For 11 crystals of three elements, the entropy at 298 K, elastic constant C33 and minimum optical phonon frequency listed in the table are results of calculations carried out with UPET 0.3.1 at the PET-OMAD-S level.

```
crystal	structure	entropy at 298 K (J/(K·mol of atoms))	C33 (GPa)	min. optical phonon at Γ (cm⁻¹)
AlB2N3	P3m1	6.3	762.61	232.4
ZnSiO3	R-3	14.5	303.52	141.2
GaIn2N3	I-4m2	21.1	193.95	98.1
GaCuO2	R-3m	21.6	487.38	121.2
LuBO3	R-3c	22.0	118.73	86.9
Al4AsP3	R3m	22.9	150.62	64.4
GaIn2N3	P-3m1	23.7	370.18	107.6
In2PN	P-4m2	27.9	125.43	89.9
Al2GaAs3	P3m1	30.2	130.25	56.0
Ga2SbAs	P-4m2	36.0	82.86	66.2
In4SbAs3	I-42m	40.6	72.23	47.2
```

The data suggest that the minimum optical phonon frequency is generally lower in crystals whose entropy at 298 K is higher. One pair that goes against it is GaIn2N3 (P-3m1) and LuBO3. Although GaIn2N3 (P-3m1) has the higher entropy at 298 K, 23.7 J/(K·mol of atoms) compared with 22.0 J/(K·mol of atoms), its minimum optical phonon frequency of 107.6 cm⁻¹ is higher than the 86.9 cm⁻¹ of LuBO3.

Likewise, In2PN has a higher entropy at 298 K than Al4AsP3, with 27.9 J/(K·mol of atoms) against 22.9 J/(K·mol of atoms), but its minimum optical phonon frequency of 89.9 cm⁻¹ is nonetheless higher than that of Al4AsP3, which is 64.4 cm⁻¹. The highest entropy at 298 K in the set belongs to In4SbAs3 (40.6 J/(K·mol of atoms)), and the lowest to AlB2N3 (6.3 J/(K·mol of atoms)). Averaged over the 4 crystals that contain arsenic, the entropy at 298 K is 32.4 J/(K·mol of atoms), while the other crystals average 19.6 J/(K·mol of atoms).